Point defects in crystals that contain indium: maximum gap near the Fermi level and maximum atomic spin moment

Below are maximum gap near the Fermi level and maximum atomic spin moment for 9 point defects in crystals that contain indium. They come from calculations with LDA, carried out in CP2K 2026.2. These calculations start from structures relaxed earlier with PBE.

| crystal | crystal structure | defect | max. gap near the Fermi level (eV) | max. spin moment of an atom (μB) |
|---|---|---|---|---|
| Sc2GaInO6 | R3 | Cd-doped, cell of 40 atoms | 2.6 | 0.12 |
| YSc2Al2InN6 | P1 | 5.56% C | 1.9 | 0.56 |
| AlGaIn2O6 | R3 | Hg-doped, cell of 40 atoms | 0.9 | 0.11 |
| ScAlIn2N4 | P-42m | Hg-doped, cell of 32 atoms | 0.8 | 0.15 |
| AlGaInP3 | Cm | Al-on-P antisite (next to 2 Al, 1 Ga and 1 In), cell of 36 atoms | 0.6 | 0.00 |
| AlGaIn4N6 | Cm | N interstitial, cell of 37 atoms | 0.4 | 0.54 |
| Y2GaInN4 | P-42m | In vacancy, cell of 31 atoms | 0.4 | 0.60 |
| YAlIn2N4 | P3m1 | In vacancy (site 2 of 2), +1.5% biaxial strain in the (0001) plane, cell of 31 atoms | 0.2 | 0.74 |
| InAlN2 | P3m1 | N interstitial, cell of 37 atoms | 0.2 | 0.63 |

The largest maximum atomic spin moment in the table belongs to the In vacancy in YAlIn2N4 (0.74 μB), the smallest to the Al-on-P antisite in AlGaInP3 (0.00 μB). On the whole, the maximum atomic spin moment falls as the maximum gap near the Fermi level rises: where the maximum gap near the Fermi level is larger, the maximum atomic spin moment is mostly smaller. Compare YSc2Al2InN6 with 5.56% C and the Al-on-P antisite in AlGaInP3: maximum gap near the Fermi level 1.9 eV and 0.6 eV, maximum atomic spin moment 0.56 μB and 0.00 μB. Here the crystal with the larger maximum gap near the Fermi level has the larger maximum atomic spin moment, against the trend.